Table of work function and density of states near the Fermi level, films that contain aluminium

Listed: work function and density of states near the Fermi level of 11 films that contain aluminium. All values were calculated with WC in GPAW 26.7.0. The calculations used structures previously relaxed with PBEsol.

\begin{tabular}{lrrrr}
\hline
crystal & crystal structure & film & work function (eV) & DOS within 0.2 eV of the Fermi level (states/eV per atom) \\
\hline
Al3Ga5In2Au5(110) & – & 11 Å, In at the surface & 4.37 & 0.329 \\
Al2NiCu(110) & P4/mmm & 8.2 Å & 4.77 & 0.365 \\
Mg2Al3Ga5Au5(110) & – & 11 Å, Mg at the surface & 4.21 & 0.383 \\
Al3Rh(111) & Cu3Au type & 8.9 Å & 4.41 & 0.397 \\
Al2Pt(110) & – & 8 Å, Al at the surface & 4.52 & 0.436 \\
TiAl2(010) & Cmmm & 18.1 Å & 4.29 & 0.456 \\
LaAl3Cu(100) & I4mm & 10.6 Å & 3.94 & 0.511 \\
Al2Cu(101) & I4/mcm & 3.8 Å & 4.53 & 0.524 \\
ScAl(110) & CsCl type & 16.6 Å & 3.75 & 0.563 \\
TiAl3(100) & I4/mmm & 5.7 Å & 4.39 & 0.870 \\
AlGaRu2(110) & P4/mmm & 8.4 Å & 4.74 & 0.977 \\
\hline
\end{tabular}

No tendency linking the work function to the density of states near the Fermi level can be made out from these values. Density of states near the Fermi level: maximum for AlGaRu2(110) (0.977 states/eV per atom), minimum for Al3Ga5In2Au5(110) (0.329 states/eV per atom).